# Calculated values of work function, surface energy, density of states near the Fermi level and mean nearest-neighbour distance for films with (100) faces that contain silicon

This brief records the work function, surface energy, density of states near the Fermi level and mean nearest-neighbour distance calculated for 20 films with (100) faces that contain silicon. All values came from PBEsol calculations run in VASP 6.6.1.

| crystal | crystal structure | film | work function (eV) | surface energy (J/m²) | DOS within 0.2 eV of the Fermi level (states/eV per atom) | mean nearest-neighbour distance (Å) |
|---|---|---|---|---|---|---|
| NbWSi4(100) | C2/m | 16.0 Å | 4.31 | 2.37 | 0.4 | 2.58 |
| HfCoNiSi2(100) | P4/nmm | 5.5 Å | 4.66 | 2.69 | 1.0 | 2.30 |
| PdPtSiGe(100) | Pmn2_1 | 7.1 Å | 4.77 | 1.52 | 0.4 | 2.40 |
| CoRuSi2(100) | P2_1 | 13.7 Å | 4.53 | 2.69 | 0.5 | 2.31 |
| WMoSi4(100) | Cmmm | 9.1 Å | 4.36 | 2.49 | 0.5 | 2.53 |
| CoNiSi4(100) | Pmmn | 5.7 Å | 4.97 | 1.85 | 0.5 | 2.29 |
| CePt2Si2(100) | P4/nmm | 6.3 Å | 4.16 | 1.64 | 1.8 | 2.53 |
| VWSi4(100) | Cmmm | 11.2 Å | 4.24 | 2.45 | 0.7 | 2.52 |
| CeIr2Si2(100) | I4/mmm | 4.1 Å | 4.45 | 2.17 | 1.6 | 2.42 |
| ZrCo2Si2(100) | I4/mmm | 3.7 Å | 4.71 | 2.66 | 0.9 | 2.30 |
| W2MoSi6(100) | C2/m | 7.8 Å | 4.51 | 2.70 | 0.5 | 2.54 |
| ThAu2Si2(100) | I4/mmm | 6.5 Å | 4.46 | 1.35 | 0.5 | 2.59 |
| CoNiSi2(100) | P2_1 | 13.2 Å | 5.00 | 2.18 | 0.3 | 2.26 |
| Pd4SiGe(100) | C2/m | 9.9 Å | 4.59 | 1.14 | 0.4 | 2.42 |
| TiPdSi2(100) | Pmn2_1 | 5.9 Å | 4.61 | 1.40 | 0.6 | 2.49 |
| Ni2SiGe(100) | P2_1 | 13.8 Å | 4.65 | 0.76 | 0.4 | 2.34 |
| CsFe2SiAs(100) | I4mm | 7.3 Å | 3.12 | 0.85 | 0.8 | 2.54 |
| TiNbSi4(100) | Pmma | 5.4 Å | 4.59 | 1.80 | 0.4 | 2.48 |
| PtRuRe2Si2(100) | Pmn2_1 | 7.9 Å | 5.07 | 2.75 | 0.7 | 2.43 |
| CaSi(100) | Cmcm | 13.5 Å | 3.52 | 1.12 | 0.5 | 2.73 |

Crystals with a larger mean nearest-neighbour distance mostly had a smaller work function. An exception appeared between PtRuRe2Si2(100) and HfCoNiSi2(100). The mean nearest-neighbour distance was 2.43 Å for PtRuRe2Si2(100) and 2.30 Å for HfCoNiSi2(100), but the work function was 5.07 eV and 4.66 eV, so the work function of PtRuRe2Si2(100) was larger.

The comparison of ThAu2Si2(100) with CePt2Si2(100) also went against the tendency: with the larger mean nearest-neighbour distance of the two (2.59 Å against 2.53 Å), ThAu2Si2(100) still had the larger work function (4.46 eV against 4.16 eV). For CePt2Si2(100) the mean nearest-neighbour distance was 2.53 Å and the work function 4.16 eV. For CsFe2SiAs(100) the mean nearest-neighbour distance was close, at 2.54 Å, but the work function was 3.12 eV.